Using PBE within VASP, we calculated the lattice parameter a and Fermi velocity of 12 crystals of space group P4/mmm that contain sulfur. The results are collected in the table.

| crystal | a (Å) | mean Fermi velocity (×10⁵ m/s) |
|---|---|---|
| Eu2TeS | 4.3971 | 1.3 |
| InTlSeS | 4.1794 | 7.1 |
| NaSmS2 | 4.0926 | 0.8 |
| HgGeTeS | 4.0787 | 7.1 |
| ZnPbS2 | 3.9942 | 7.1 |
| AlTlSeS | 3.9561 | 8.1 |
| ZnSnSeS | 3.9361 | 8.0 |
| CdHgS2 | 3.9191 | 4.8 |
| GaInS2 | 3.9022 | 7.7 |
| MgHgS2 | 3.8392 | 5.3 |
| BeHgS2 | 3.7330 | 6.7 |
| SiH2S | 3.3862 | 4.1 |

Within this table, no clear relation between the lattice parameter a and the Fermi velocity is apparent. A similar lattice parameter a does not imply a similar Fermi velocity, as the case of ZnSnSeS (3.9361 Å, 8.0 ×10⁵ m/s) and CdHgS2 (3.9191 Å, 4.8 ×10⁵ m/s) shows. Separating the 3 crystals that contain selenium from the rest gives mean Fermi velocity values of 7.7 ×10⁵ m/s and 5.0 ×10⁵ m/s, respectively. Among the crystals considered, AlTlSeS has the highest Fermi velocity (8.1 ×10⁵ m/s), while NaSmS2 has the lowest (0.8 ×10⁵ m/s).

The present calculations do not address whether each of these crystals can be prepared, and certain of them are purely hypothetical.